For 10 crystals of space group P6_3/mmc that contain oxygen, the following table gives the lattice parameter a and density. All values were calculated with r2SCAN+D3(BJ)-ATM, using the unnamed code.

<table>
<tr><th>crystal</th><th>a (Å)</th><th>density (g/cm³)</th></tr>
<tr><td>YCuO2</td><td>3.5223</td><td>5.0</td></tr>
<tr><td>RbScO2</td><td>3.2569</td><td>4.1</td></tr>
<tr><td>CuScO2</td><td>3.2053</td><td>4.6</td></tr>
<tr><td>LiScO2</td><td>3.1858</td><td>2.8</td></tr>
<tr><td>LiO</td><td>3.0964</td><td>2.4</td></tr>
<tr><td>NbO2</td><td>2.9592</td><td>5.6</td></tr>
<tr><td>GaCuO2</td><td>2.9572</td><td>6.3</td></tr>
<tr><td>LiNbO2</td><td>2.8965</td><td>5.8</td></tr>
<tr><td>AlCuO2</td><td>2.8362</td><td>5.2</td></tr>
<tr><td>WO2</td><td>2.8125</td><td>10.4</td></tr>
</table>

The density ranges from 2.4 g/cm³ for LiO to 10.4 g/cm³ for WO2. As a rule, though not always, the crystals whose density is higher are those whose lattice parameter a is smaller. Compare YCuO2 with LiO. The density of YCuO2 is 5.0 g/cm³, that of LiO 2.4 g/cm³, and yet the lattice parameter a of YCuO2 (3.5223 Å) is larger than that of LiO (3.0964 Å). The mean density is 3.7 g/cm³ for the 3 crystals that contain lithium and 5.9 g/cm³ for the rest of the table.